Table of band gap and mean nearest-neighbour distance for crystals that contain phosphorus

Calculations with WC in ABINIT gave the band gap and mean nearest-neighbour distance of 13 crystals that contain phosphorus, which are listed in the table. The column of mean atomic mass was derived from the chemical formula alone and was not calculated.

```
crystal,structure,mean atomic mass (u),band gap (eV),mean nearest-neighbour distance (Å)
B6P,R-3m,13.7,2.41,1.761
AlB3P4,P-43m,22.9,0.84,2.051
AlBP2,P-4m2,24.9,0.53,2.112
Al3BP4,P-43m,27.0,0.99,2.162
MgBe2P2,P-3m1,20.9,0.62,2.292
GaAlP2,P-4m2,39.7,1.47,2.364
AlSbP2,P3m1,52.7,0.00,2.431
NbP,P6_3/mmc,61.9,0.00,2.435
TaP,rock salt,106.0,0.00,2.512
TaP,I4_1md,106.0,0.00,2.516
TaP,WC type,106.0,0.00,2.523
NbP,I4_1md,61.9,0.00,2.524
NbP,WC type,61.9,0.00,2.529
```

Of all entries, NbP (WC type) had the largest mean nearest-neighbour distance, at 2.529 Å, and B6P the smallest, at 1.761 Å. In most pairs of crystals, the one with the larger mean nearest-neighbour distance also had the higher mean atomic mass. NbP (I4_1md) and TaP (rock salt) did not fit this. The mean nearest-neighbour distance of NbP (I4_1md) was larger (2.524 Å against 2.512 Å), but its mean atomic mass, 61.9 u, was lower than the 106.0 u of TaP (rock salt). NbP (WC type) compared with TaP (I4_1md) is an exception too. Although the mean nearest-neighbour distance of NbP (WC type) is larger (2.529 Å against 2.516 Å), its mean atomic mass is lower: 61.9 u against 106.0 u. TaP (WC type) and NbP (WC type) showed that a similar mean nearest-neighbour distance (2.523 Å against 2.529 Å) need not mean a similar mean atomic mass: they had 106.0 u and 61.9 u.